### Calculated distance to the site's neighbours, change in volume per atom and substitution energy of point defects in crystals that contain gallium

The table lists 18 point defects in crystals that contain gallium with their distance to the site's neighbours, change in volume per atom and substitution energy. We calculate all values with PET-OMAD-S in UPET 0.3.1.

<table>
<tr><th>crystal</th><th>crystal structure</th><th>defect</th><th>mean distance to neighbours (Å)</th><th>change in volume (%)</th><th>substitution energy (eV)</th></tr>
<tr><td>Ga2CdO4</td><td>spinel</td><td>Pb-doped, cell of 28 atoms</td><td>2.260</td><td>4.1</td><td>3.298</td></tr>
<tr><td>Ba5Ga5Sn</td><td>P-6m2</td><td>Hf-doped, cell of 33 atoms</td><td>3.320</td><td>−3.9</td><td>1.716</td></tr>
<tr><td>GaN</td><td>wurtzite</td><td>Sn-doped, cell of 36 atoms</td><td>2.057</td><td>1.9</td><td>1.708</td></tr>
<tr><td>Ga3AlAs4</td><td>Cm</td><td>Cd-doped, cell of 32 atoms</td><td>2.574</td><td>1.2</td><td>1.158</td></tr>
<tr><td>Ba3Al3Ga2</td><td>P6_3/mmc</td><td>Cu-doped, cell of 32 atoms</td><td>2.485</td><td>−0.4</td><td>0.975</td></tr>
<tr><td>GaSb</td><td>wurtzite</td><td>Pb-doped, cell of 36 atoms</td><td>2.876</td><td>1.8</td><td>0.883</td></tr>
<tr><td>Li2GaIr</td><td>F-43m</td><td>Zn-doped, cell of 32 atoms</td><td>2.567</td><td>0.0</td><td>0.878</td></tr>
<tr><td>Al3Ga2As5</td><td>R3m</td><td>Si-doped, cell of 30 atoms</td><td>2.397</td><td>−0.5</td><td>0.750</td></tr>
<tr><td>Ga6P5N</td><td>Cm</td><td>Cd-doped, cell of 36 atoms</td><td>2.299</td><td>1.1</td><td>0.651</td></tr>
<tr><td>BaGa2</td><td>P4/nmm</td><td>Zn-doped, cell of 24 atoms</td><td>2.682</td><td>−0.1</td><td>0.511</td></tr>
<tr><td>GaIn4As5</td><td>R3m</td><td>Sn-doped, cell of 30 atoms</td><td>2.634</td><td>0.4</td><td>0.357</td></tr>
<tr><td>Al4Ga4Sb5As3</td><td>Cm</td><td>Zn-doped, cell of 32 atoms</td><td>2.552</td><td>−0.3</td><td>0.317</td></tr>
<tr><td>Al5GaSb6</td><td>Pm</td><td>Mg-doped, cell of 24 atoms</td><td>2.744</td><td>1.3</td><td>0.280</td></tr>
<tr><td>Ti2GaN</td><td>P6_3/mmc</td><td>Sn-doped, cell of 32 atoms</td><td>2.899</td><td>1.2</td><td>0.248</td></tr>
<tr><td>LiGaAg2</td><td>Heusler</td><td>Sn-doped, cell of 32 atoms</td><td>2.817</td><td>1.9</td><td>−0.006</td></tr>
<tr><td>Ga2SbAs</td><td>P3m1</td><td>S-doped, cell of 36 atoms</td><td>2.513</td><td>0.0</td><td>−0.122</td></tr>
<tr><td>GaIn2SbAs2</td><td>P3m1</td><td>Mg-doped, cell of 24 atoms</td><td>2.625</td><td>0.6</td><td>−0.354</td></tr>
<tr><td>Al5GaAs6</td><td>Pmm2</td><td>S-doped, cell of 24 atoms</td><td>2.463</td><td>−1.0</td><td>−0.514</td></tr>
</table>

The substitution energy neither rises nor falls in any clear way with the distance to the site's neighbours here. The substitution energy of Pb-doped Ga2CdO4 is 3.298 eV. This is the highest value here. The lowest value belongs to S-doped Al5GaAs6, at −0.514 eV.